A table of work function and density of states near the Fermi level for films with (110) faces

Below are 6 films with (110) faces. For each one the table gives the work function and density of states near the Fermi level, as calculated with BEEF-vdW in VASP. The structures used here had been relaxed beforehand with a different method, r2SCAN.

```
crystal	crystal structure	film	work function (eV)	DOS within 0.2 eV of the Fermi level (states/eV per atom)
Sc5As4Se(110)	I4/m	6.0 Å	4.031	0.417
NiRu2Si2Ge(110)	P4/mmm	8.4 Å	4.987	0.478
Ti2N(110)	rutile	6.9 Å	3.714	0.897
TiTa4Mo5(110)	P4/mmm	9.0 Å	4.779	0.947
TiNb2Mo3(110)	P4/mmm	9.0 Å	4.631	1.075
Zr3AlIn2(110)	P4/mmm	6.5 Å	3.984	1.140
```

Knowing the work function of a crystal in this set tells you little about its density of states near the Fermi level. Of all entries, NiRu2Si2Ge(110) has the largest work function at 4.987 eV, and Ti2N(110) has the smallest work function at 3.714 eV. A similar work function does not guarantee a similar density of states near the Fermi level. For Sc5As4Se(110) the values are 4.031 eV and 0.417 states/eV per atom, for Zr3AlIn2(110) they are 3.984 eV and 1.140 states/eV per atom.